Minimum direct gap, ionisation energy and mean nearest-neighbour distance across films with (11-20) faces

The following table gives minimum direct gap, ionisation energy and mean nearest-neighbour distance for 16 films with (11-20) faces. The values were obtained from PBE calculations performed with Quantum ESPRESSO.

```
crystal             crystal structure    film  minimum direct gap (eV)  ionisation energy (eV)  mean nearest-neighbour distance (Å)
AlB3N4(11-20)                    P3m1   4.1 Å                     1.79                   5.251                                1.527
GaInBi2(11-20)                   P3m1   9.4 Å                     0.43                   4.335                                2.817
ZnS(11-20)                   wurtzite   7.7 Å                     2.64                   6.242                                2.294
SiPb(11-20)                  wurtzite   8.8 Å                     0.61                   4.600                                2.697
MgCdTe2(11-20)                   P3m1   9.3 Å                     1.98                   5.644                                2.783
AlInCu2Se4(11-20)               P-3m1   5.9 Å                     1.12                   5.495                                2.408
ScAlInN3(11-20)                  P3m1   9.4 Å                     0.37                   4.506                                2.020
ScGaN2(11-20)                    P3m1   8.4 Å                     1.80                   4.375                                1.975
Al2PN(11-20)                     P3m1   5.2 Å                     1.62                   5.387                                1.975
SrSb2O6(11-20)                  P-31m   8.1 Å                     1.92                   7.071                                2.018
Na3Li3Bi2(11-20)                P-6m2  10.4 Å                     0.38                   3.523                                2.951
InAlN2(11-20)                     R3m   5.0 Å                     0.58                   4.884                                1.910
BaHfBiSb(11-20)                   R3m   4.4 Å                     0.80                   3.988                                3.011
ScAlGaN3(11-20)                  P3m1   4.6 Å                     0.45                   4.077                                1.983
CdPbSeS(11-20)                   P3m1   6.1 Å                     1.36                   4.903                                2.626
ZnCd2Hg2Te5(11-20)                R3m   6.9 Å                     1.10                   5.140                                2.770
```

Of all entries, the ionisation energy is highest for SrSb2O6(11-20), at 7.071 eV, and lowest for Na3Li3Bi2(11-20), at 3.523 eV. Crystals with a higher ionisation energy tend to have a larger minimum direct gap as well. The tendency does not hold for ZnCd2Hg2Te5(11-20) compared with ScGaN2(11-20). Although the ionisation energy of ZnCd2Hg2Te5(11-20) is higher, 5.140 eV as opposed to 4.375 eV, its minimum direct gap of 1.10 eV is smaller than the 1.80 eV of ScGaN2(11-20). ScAlInN3(11-20) and BaHfBiSb(11-20) also do not follow the trend. The ionisation energy is higher for ScAlInN3(11-20) (4.506 eV) than for BaHfBiSb(11-20) (3.988 eV), while the minimum direct gap of ScAlInN3(11-20) (0.37 eV) is smaller than that of BaHfBiSb(11-20) (0.80 eV). Although their ionisation energy is almost equal, at 4.335 eV for GaInBi2(11-20) and 4.375 eV for ScGaN2(11-20), the two differ markedly in minimum direct gap: 0.43 eV against 1.80 eV.